**Computed Young's modulus, elastic constant C13, band gap and maximum zone-centre phonon frequency without LO shift of crystals of space group R-3m**

Each row is one of 15 crystals of space group R-3m. The columns give the Young's modulus, elastic constant C13, band gap and maximum zone-centre phonon frequency without LO shift. These are calculated values, obtained with rev-vdW-DF2 in VASP.

```json
[
  {"crystal": "C", "Young's modulus (GPa)": 281.6, "C13 (GPa)": -3.9, "band gap (eV)": 0.00, "max. phonon at Γ, no LO shift (cm⁻¹)": 1575},
  {"crystal": "SnPbBr4", "Young's modulus (GPa)": 18.3, "C13 (GPa)": 11.1, "band gap (eV)": 2.08, "max. phonon at Γ, no LO shift (cm⁻¹)": 157},
  {"crystal": "CaCl2", "Young's modulus (GPa)": 26.8, "C13 (GPa)": 13.1, "band gap (eV)": 5.10, "max. phonon at Γ, no LO shift (cm⁻¹)": 233},
  {"crystal": "MgGa2Se4", "Young's modulus (GPa)": 46.6, "C13 (GPa)": 12.5, "band gap (eV)": 0.17, "max. phonon at Γ, no LO shift (cm⁻¹)": 310},
  {"crystal": "Sb4Se3", "Young's modulus (GPa)": 58.6, "C13 (GPa)": 29.4, "band gap (eV)": 0.00, "max. phonon at Γ, no LO shift (cm⁻¹)": 187},
  {"crystal": "MgCl2", "Young's modulus (GPa)": 34.4, "C13 (GPa)": 8.6, "band gap (eV)": 5.41, "max. phonon at Γ, no LO shift (cm⁻¹)": 343},
  {"crystal": "SnPbCl4", "Young's modulus (GPa)": 20.3, "C13 (GPa)": 15.3, "band gap (eV)": 2.26, "max. phonon at Γ, no LO shift (cm⁻¹)": 197},
  {"crystal": "AlSiTe", "Young's modulus (GPa)": 53.9, "C13 (GPa)": 10.9, "band gap (eV)": 0.87, "max. phonon at Γ, no LO shift (cm⁻¹)": 472},
  {"crystal": "FeCl2", "Young's modulus (GPa)": 36.5, "C13 (GPa)": 11.2, "band gap (eV)": 0.00, "max. phonon at Γ, no LO shift (cm⁻¹)": 274},
  {"crystal": "As2Te2Se", "Young's modulus (GPa)": 60.6, "C13 (GPa)": 23.1, "band gap (eV)": 0.29, "max. phonon at Γ, no LO shift (cm⁻¹)": 214},
  {"crystal": "As", "Young's modulus (GPa)": 83.0, "C13 (GPa)": 29.1, "band gap (eV)": 0.00, "max. phonon at Γ, no LO shift (cm⁻¹)": 238},
  {"crystal": "SnPbI4", "Young's modulus (GPa)": 17.9, "C13 (GPa)": 8.9, "band gap (eV)": 1.86, "max. phonon at Γ, no LO shift (cm⁻¹)": 141},
  {"crystal": "As4Se3", "Young's modulus (GPa)": 72.7, "C13 (GPa)": 31.6, "band gap (eV)": 0.00, "max. phonon at Γ, no LO shift (cm⁻¹)": 261},
  {"crystal": "La2GeBr2", "Young's modulus (GPa)": 35.7, "C13 (GPa)": 12.9, "band gap (eV)": 0.40, "max. phonon at Γ, no LO shift (cm⁻¹)": 183},
  {"crystal": "P2Te2Se", "Young's modulus (GPa)": 66.1, "C13 (GPa)": 21.4, "band gap (eV)": 0.23, "max. phonon at Γ, no LO shift (cm⁻¹)": 315}
]
```

Sorting by Young's modulus roughly reverses the order by band gap. Crystals with a higher Young's modulus mostly have a smaller band gap. The trend does not hold for MgCl2 and SnPbI4. Young's modulus: 34.4 GPa for MgCl2, 17.9 GPa for SnPbI4. Band gap: 5.41 eV for MgCl2, 1.86 eV for SnPbI4. So MgCl2 has the higher Young's modulus, but its band gap is larger. Likewise, As2Te2Se has a higher Young's modulus than FeCl2, 60.6 GPa against 36.5 GPa, but a larger band gap, 0.29 eV against 0.00 eV. The Young's modulus is highest for C and lowest for SnPbI4. The values are 281.6 GPa and 17.9 GPa.